Each row is one of 13 crystals that contain tellurium. The columns give the mean nearest-neighbour distance and density. These are calculated values, obtained with r2SCAN+D3(BJ) in VASP 6.6.1.

| crystal | structure | mean nearest-neighbour distance (Å) | density (g/cm³) |
|---|---|---|---|
| InBi2SbTe6 | Pm | 3.00 | 7.030 |
| Hg4Te3S | I-42m | 2.68 | 7.792 |
| TeI | Aea2 | 2.88 | 5.537 |
| Pt3MoTe2Se6 | Pmm2 | 2.56 | 8.884 |
| Ag2HgSiTe4 | I-42m | 2.63 | 6.402 |
| GaTlTeSe | R3m | 2.64 | 6.632 |
| SnTeSe | P-3m1 | 2.87 | 6.238 |
| Te2C | Pnma | 1.91 | 4.248 |
| Y2Bi2Te3Se3 | Cm | 2.93 | 6.436 |
| Pt4TeSe7 | Cm | 2.53 | 9.468 |
| Zr2TeSe3 | Cm | 2.72 | 5.590 |
| Zr3Te2Se2S2 | C2 | 2.66 | 5.100 |
| CrSiTe3 | R-3 | 2.52 | 5.552 |

The largest mean nearest-neighbour distance belongs to InBi2SbTe6 (3.00 Å). The smallest mean nearest-neighbour distance belongs to Te2C (1.91 Å). Knowing the mean nearest-neighbour distance of a crystal here does not help predict its density. A similar mean nearest-neighbour distance does not mean a similar density. Pt3MoTe2Se6 and CrSiTe3 have 2.56 Å and 2.52 Å, but 8.884 g/cm³ and 5.552 g/cm³.